## A table of minimum direct gaps for crystals of space group P4/nmm

Here we have calculated the minimum direct gaps for 12 crystals of space group P4/nmm, using HSE06@PBE as the method and GPAW as the program, and collected the results in a table. The geometry of each crystal was taken from a previous relaxation, which used PBE+D3(BJ) as its method. The values of mean atomic mass are not outcomes of the calculations but follow from the formula of each crystal.

| crystal | mean atomic mass (u) | minimum direct gap (eV) |
|---|---|---|
| CaGeF4 | 31.45 | 5.43 |
| CaCdF4 | 38.08 | 4.90 |
| CaSnF4 | 39.13 | 4.55 |
| MgSnO2 | 43.75 | 2.39 |
| CaPbF4 | 53.88 | 5.42 |
| ZnSnO2 | 54.02 | 2.05 |
| SrHBr | 56.18 | 4.83 |
| Sb2S2O | 64.73 | 0.35 |
| YIO | 77.27 | 4.71 |
| BiIO | 117.29 | 2.55 |
| Bi2Se2O | 118.38 | 1.02 |
| Bi2Te2O | 137.83 | 1.21 |

- Reading down the column, we find that the minimum direct gap is largest for CaGeF4, at 5.43 eV, and smallest for Sb2S2O, at 0.35 eV.
- In most cases, the crystal with the larger minimum direct gap of a pair is also the one whose mean atomic mass is lower, so one property tends to fall as the other rises.
- We should not expect the rule to hold for every pair. For SrHBr and MgSnO2, the minimum direct gap values are 4.83 eV and 2.39 eV, so SrHBr has the larger one, but the mean atomic mass values are 56.18 u and 43.75 u, and the mean atomic mass of SrHBr is higher.
- The mean minimum direct gap is 2.04 eV for the 7 crystals that contain oxygen and 5.03 eV for the crystals that remain.
- When only one element changes, moving down a group of the periodic table, we might expect a steady trend. In the series CaGeF4 5.43 eV, CaSnF4 4.55 eV, CaPbF4 5.42 eV, however, the minimum direct gap neither rises nor falls all the way.